# Table of surface energy, mean nearest-neighbour distance and density of states near the Fermi level for films with (001) faces

Each row of the table is one of 14 films with (001) faces, with its surface energy, mean nearest-neighbour distance and density of states near the Fermi level as obtained from LDA calculations in CP2K 2026.2.

| crystal | crystal structure | film | surface energy (J/m²) | mean nearest-neighbour distance (Å) | DOS within 0.2 eV of the Fermi level (states/eV per atom) |
|---|---|---|---|---|---|
| CdO(001) | rock salt | 16.5 Å | 0.851 | 2.33 | 0.216 |
| Ni3Sn2Bi2(001) | C2/m | 10.4 Å | 0.810 | 2.54 | 0.560 |
| Al4Ni3(001) | C2/m | 4.5 Å | 1.807 | 2.36 | 0.578 |
| AlMoB(001) | Cmcm | 4.6 Å | 3.197 | 2.12 | 0.645 |
| Ti2N(001) | I4_1/amd | 6.5 Å | 2.354 | 2.02 | 0.706 |
| Al2GaAs3(001) | Immm | 11.2 Å | 0.920 | 2.51 | 0.383 |
| TiSi2(001) | Cmcm | 7.2 Å | 1.997 | 2.43 | 0.445 |
| VNi2(001) | Immm | 11.3 Å | 3.414 | 2.44 | 1.167 |
| TiSiGe(001) | C2/c | 8.7 Å | 2.059 | 2.50 | 0.742 |
| Ni3Sn2Sb2(001) | C2/m | 10.2 Å | 0.944 | 2.51 | 0.469 |
| MnSe(001) | rock salt | 7.7 Å | 0.564 | 2.58 | 0.364 |
| VO2(001) | rutile | 5.6 Å | 1.563 | 1.76 | 0.506 |
| GaAlP2(001) | Pmmn | 14.4 Å | 0.772 | 2.46 | 0.374 |
| TiCu(001) | P4/nmm | 17.5 Å | 2.897 | 2.54 | 0.913 |

- As a general tendency, the density of states near the Fermi level and the surface energy rise together: crystals whose density of states near the Fermi level is higher usually have a higher surface energy.
- TiSi2(001) and Ni3Sn2Bi2(001) are one counterexample. The density of states near the Fermi level of Ni3Sn2Bi2(001) (0.560 states/eV per atom) is higher than that of TiSi2(001) (0.445 states/eV per atom), but the surface energy of Ni3Sn2Bi2(001) (0.810 J/m²) is lower than that of TiSi2(001) (1.997 J/m²).
- Likewise, TiSiGe(001) has a higher density of states near the Fermi level than AlMoB(001) (0.742 states/eV per atom and 0.645 states/eV per atom), while its surface energy is lower than that of AlMoB(001) (2.059 J/m² and 3.197 J/m²).
- At 1.167 states/eV per atom, the density of states near the Fermi level of VNi2(001) is the highest in this set, while CdO(001) has the lowest density of states near the Fermi level, 0.216 states/eV per atom.